VASP was used to calculate the minimum optical phonon frequency and lattice parameter a of 7 crystals of space group Pca2_1 with PBEsol, and the results were entered in the table.

```
crystal  min. optical phonon at Γ (cm⁻¹)  a (Å)
ZrO2                              124.06   5.26
HfO2                              123.65   5.20
IrSbS                             106.79   6.03
IrSbSe                             99.44   6.19
IrSbTe                             90.47   6.40
ZrS2                               86.03   6.38
ZrSe2                              57.25   6.67
```

The crystals with the higher minimum optical phonon frequency generally had the smaller lattice parameter a. An exception was ZrO2: its minimum optical phonon frequency of 124.06 cm⁻¹ was higher than the 123.65 cm⁻¹ of HfO2, yet its lattice parameter a, 5.26 Å, was larger than that of HfO2, 5.20 Å. The largest lattice parameter a was calculated for ZrSe2, at 6.67 Å, and the smallest lattice parameter a for HfO2, at 5.20 Å.